### Crystals of three elements: density and volume per atom

Calculation setup: SevenNet-l3i5, code SevenNet. The table gives density and volume per atom for 11 crystals of three elements. Mean atomic mass is fixed by composition and is listed for reference, not as a result.

| crystal | structure | density (g/cm³) | mean atomic mass (u) | volume per atom (Å³) |
|---|---|---|---|---|
| ZnGa2S4 | I-4 | 3.659 | 47.6 | 21.6 |
| ZnSnN2 | Pna2_1 | 6.310 | 53.0 | 14.0 |
| WSnO5 | Cc | 7.203 | 54.6 | 12.6 |
| TiTaSi4 | Amm2 | 6.373 | 56.9 | 14.8 |
| TiFe2Sn | Heusler | 8.395 | 69.6 | 13.8 |
| SiGe9Sn2 | Cm | 5.060 | 76.6 | 25.1 |
| FeCoPd2 | Pmmm | 10.136 | 81.9 | 13.4 |
| ZnCu6Bi | Pmm2 | 9.373 | 82.0 | 14.5 |
| CoAg2Ru | Heusler | 10.113 | 93.9 | 15.4 |
| CdPbS2 | R3m | 5.162 | 95.9 | 30.9 |
| In4Sb3P | Amm2 | 5.221 | 106.9 | 34.0 |

Volume per atom ranges from 12.6 Å³ for WSnO5 to 34.0 Å³ for In4Sb3P. Sorting by density roughly reverses the order by volume per atom, with a higher density usually meaning a smaller volume per atom. CoAg2Ru goes against this: its density is higher than that of ZnSnN2 (10.113 g/cm³ against 6.310 g/cm³), yet its volume per atom is larger (15.4 Å³ against 14.0 Å³). Mean atomic mass: 93.9 u for CoAg2Ru, 53.0 u for ZnSnN2. With density equal to mean atomic mass over volume per atom, this difference is what makes CoAg2Ru denser, even though its volume per atom is larger. Another case of this kind concerns In4Sb3P and ZnGa2S4. Of the two, In4Sb3P has the higher density, 5.221 g/cm³ as opposed to 3.659 g/cm³, whereas its volume per atom is larger: 34.0 Å³ against 21.6 Å³ for ZnGa2S4. In4Sb3P has the larger volume per atom but is still denser than ZnGa2S4, because its atoms are heavier on average: 106.9 u against 47.6 u. Density is mean atomic mass over volume per atom, and the mass difference outweighs the volume difference.